## The outward shift of the neighbours, maximum shift of a host atom and density of states near the Fermi level of iridium vacancies in crystals that contain oxygen

The table below lists the outward shift of the neighbours, maximum shift of a host atom and density of states near the Fermi level of 6 iridium vacancies in crystals that contain oxygen, calculated with r2SCAN in VASP 6.6.1.

| crystal | crystal structure | defect | mean outward shift of neighbours (Å) | max. shift of a host atom (Å) | DOS within 0.4 eV of the Fermi level (states/eV per atom) |
|---|---|---|---|---|---|
| TiIr2WO8 | Cmm2 | Ir vacancy (site 2 of 2), cell of 23 atoms | 0.070 | 0.315 | 0.382 |
| IrO2 | P4_2/mnm | Ir vacancy, cell of 23 atoms | 0.101 | 0.140 | 0.530 |
| TiIrO4 | P-42_1m | Ir vacancy, cell of 23 atoms | 0.113 | 0.194 | 0.455 |
| Ir2RuWO8 | Cmm2 | Ir vacancy (site 2 of 2), cell of 23 atoms | 0.144 | 0.270 | 0.427 |
| IrRuO4 | P-42_1m | Ir vacancy, cell of 23 atoms | 0.154 | 0.234 | 0.537 |
| Ba2IrO4 | I4/mmm | Ir vacancy, cell of 34 atoms | 0.231 | 0.362 | 0.571 |

The table suggests that the density of states near the Fermi level generally follows the outward shift of the neighbours: crystals whose outward shift of the neighbours is larger mostly have a density of states near the Fermi level that is higher too. Looking closely, the Ir vacancy in Ir2RuWO8 and the Ir vacancy in IrO2 do not fit the pattern. The outward shift of the neighbours is 0.144 Å for the Ir vacancy in Ir2RuWO8 and 0.101 Å for the Ir vacancy in IrO2, while the density of states near the Fermi level is 0.427 states/eV per atom for the Ir vacancy in Ir2RuWO8 and 0.530 states/eV per atom for the Ir vacancy in IrO2, so the density of states near the Fermi level of the Ir vacancy in Ir2RuWO8 is lower.